### Results for films that contain strontium: band gap and ionisation energy

Using VASP 6.6.1 with rSCAN, I calculated the band gap and ionisation energy of 6 films that contain strontium, and these are the values. I used structures that had been relaxed beforehand with r2SCAN.

```
crystal,crystal structure,film,band gap (eV),ionisation energy (eV)
SrF2(111),fluorite,16.6 Å,7.2,8.171
SrH2(001),Pnma,7.2 Å,3.5,4.741
SrSnS2(010),P2_1/c,17.5 Å,1.8,4.090
SrAgSF(100),P4/nmm,8.1 Å,1.2,4.033
SrCaPCl(110),P4/mmm,15.2 Å,0.9,3.491
Sr3P4(010),Fdd2,8.6 Å,1.2,3.313
```

In general, where the ionisation energy is higher, the band gap tends to be larger too. SrCaPCl(110) and Sr3P4(010) go against this. SrCaPCl(110) has the higher ionisation energy of the two (3.491 eV against 3.313 eV), but its band gap of 0.9 eV is smaller than the 1.2 eV of Sr3P4(010).